For 18 crystals that contain mercury I computed the minimum direct gaps with HSE06 in PySCF 2.15.1. The table gives the results. The calculations start from structures previously relaxed with PBE. The mean atomic mass is not a calculated result but follows from the formula.

```
crystal           mean atomic mass (u)  minimum direct gap (eV)
HgTe (P3_221)                      164                     1.28
Hg2Pb2Te3Se (Cm)                   160                     1.12
HgCdTe2 (P3m1)                     142                     0.30
HgCdTe2 (Pmn2_1)                   142                     0.38
HgSe (P3_221)                      140                     1.83
Cd2Hg2Te3Se (Cm)                   136                     0.25
HgZnTe2 (P-4m2)                    130                     0.47
HgZnTe2 (P3m1)                     130                     0.53
ZnCdHgTe3 (P3m1)                   127                     0.50
Hg2PbSeS2 (P3m1)                   125                     0.72
HgCdSe2 (P3m1)                     118                     0.20
CdHgSeS (P3m1)                     106                     0.39
ZnCdHgSe3 (P3m1)                   103                     0.48
CdHgS2 (Pmn2_1)                     94                     0.81
Cd3HgSeS3 (P3m1)                    89                     0.70
ZnHgS2 (P3m1)                       83                     1.06
ZnCdHgS3 (P3m1)                     79                     1.16
HgSiPN (P3m1)                       68                     0.77
```

The largest minimum direct gap I found is that of HgSe (1.83 eV). The smallest minimum direct gap is that of HgCdSe2 (0.20 eV). Across these crystals, the mean atomic mass shows no clear dependence on the minimum direct gap. Replacing one element by the next in its group, as in ZnCdHgS3 1.16 eV, ZnCdHgSe3 0.48 eV, ZnCdHgTe3 0.50 eV, moves the minimum direct gap up and down rather than steadily.